The table below lists the degree of spin polarisation near the Fermi level and density of states near the Fermi level of 9 crystals of three elements, as calculated with WC in FLEUR. Before the present calculations, LDA had been used to relax the crystal structures. The mean atomic mass listed in the table is not a result of the calculations but follows directly from the chemical formula.

| crystal | structure | degree of spin polarisation (%) | mean atomic mass (u) | DOS within 0.2 eV of the Fermi level (states/eV per atom) |
|---|---|---|---|---|
| NdAlGe | I4_1md | 94 | 81.28 | 5.053 |
| BaFeO3 | cubic perovskite | 26 | 48.23 | 0.225 |
| Fe3Ni3Pt2 | P4mm | 34 | 91.72 | 0.936 |
| Fe2CoNi | P4/mmm | 40 | 57.33 | 1.411 |
| Fe3NiB2 | Fmm2 | 17 | 41.31 | 0.882 |
| In2CoNi | P4/mmm | 3 | 86.82 | 0.551 |
| Co3Ni3Pt2 | P4mm | 51 | 92.88 | 1.142 |
| HfTa2Fe | P4/mmm | 0 | 149.06 | 0.828 |
| Fe3RhN | Pm-3m | 4 | 56.89 | 1.224 |

The highest degree of spin polarisation near the Fermi level in the table belongs to NdAlGe (94 %), the lowest to HfTa2Fe (0 %). Where the degree of spin polarisation near the Fermi level is higher, the density of states near the Fermi level is usually higher too. The comparison of BaFeO3 with HfTa2Fe runs against this tendency. Although the degree of spin polarisation near the Fermi level of BaFeO3 is higher, at 26 % compared with 0 %, its density of states near the Fermi level of 0.225 states/eV per atom is lower than the 0.828 states/eV per atom of HfTa2Fe.